Calculations with rev-vdW-DF2 in VASP 6.6.1 give the volume per atom, density and maximum zone-centre phonon frequency without LO shift for each of the 14 crystals of space group R3m in the table.

| crystal | volume per atom (Å³) | density (g/cm³) | max. phonon at Γ, no LO shift (cm⁻¹) |
|---|---|---|---|
| BN | 8.84 | 2.33 | 1341.50 |
| NaPO3 | 14.49 | 2.34 | 1207.29 |
| Al2TeSe | 28.19 | 3.84 | 434.35 |
| ZrSiC2 | 14.05 | 4.24 | 850.74 |
| Ga2SeS | 23.27 | 4.47 | 326.78 |
| MgSnO3 | 13.95 | 4.55 | 692.90 |
| AlGaO3 | 10.34 | 4.65 | 716.40 |
| In2TeSe | 32.99 | 5.49 | 202.37 |
| GeTe | 27.58 | 6.03 | 129.50 |
| SiPbSe3 | 25.28 | 6.20 | 411.62 |
| ZnSnO3 | 12.09 | 6.37 | 559.28 |
| MoTeS | 21.02 | 6.73 | 402.47 |
| Bi2Te2Se | 32.64 | 7.65 | 147.99 |
| WTeS | 21.41 | 8.88 | 384.58 |

No crystal in the table has a maximum zone-centre phonon frequency without LO shift above that of BN, which is 1341.50 cm⁻¹, and none has one below that of GeTe, which is 129.50 cm⁻¹. On the whole, the maximum zone-centre phonon frequency without LO shift and the volume per atom move in opposite directions: where the maximum zone-centre phonon frequency without LO shift is higher, the volume per atom is mostly smaller.

An exception can be seen in NaPO3 and ZnSnO3. With a maximum zone-centre phonon frequency without LO shift of 1207.29 cm⁻¹ against 559.28 cm⁻¹, NaPO3 has the higher maximum zone-centre phonon frequency without LO shift, and still its volume per atom is larger: 14.49 Å³ against 12.09 Å³ for ZnSnO3. Averaged over the 6 crystals that contain tellurium, the maximum zone-centre phonon frequency without LO shift comes to 283.54 cm⁻¹, compared with 763.31 cm⁻¹ for the rest.